**Crystals that contain indium: elastic constant C33 and mean nearest-neighbour distance**

The table below lists the elastic constant C33 and mean nearest-neighbour distance of 11 crystals that contain indium, as calculated with MACE-MPA-0 in MACE.

| crystal | C33 (GPa) | mean nearest-neighbour distance (Å) |
|---|---|---|
| Na2Li4InSb (R-3m) | 53.15 | 2.979 |
| Al3In2Sb4As (R3m) | 88.24 | 2.682 |
| LiInSe (P4/mmm) | 95.68 | 2.705 |
| AlGa3In4P8 (P3m1) | 133.52 | 2.443 |
| In3BiO6 (R3) | 158.70 | 2.185 |
| Al2GaInS6 (P-3m1) | 160.83 | 2.416 |
| ScAl2InN4 (I-4) | 192.02 | 1.967 |
| InNO4 (P3_121) | 192.89 | 1.521 |
| Sr2TaInO6 (P4/mmm) | 259.37 | 2.170 |
| Mg2Ga3InO8 (R-3m) | 287.76 | 2.023 |
| Sc2GaIn2N5 (R3m) | 336.80 | 2.255 |

In general, a larger mean nearest-neighbour distance goes together with a lower elastic constant C33 in this set, although the relation is not strict. One departure from this pattern concerns Sc2GaIn2N5 and ScAl2InN4. The mean nearest-neighbour distance of Sc2GaIn2N5 is larger (2.255 Å against 1.967 Å), while its elastic constant C33 is higher (336.80 GPa against 192.02 GPa). The mean nearest-neighbour distance ranges from 1.521 Å for InNO4 to 2.979 Å for Na2Li4InSb. It should be kept in mind that calculations of this type say nothing about whether all of these crystals can be made. Some exist only on paper.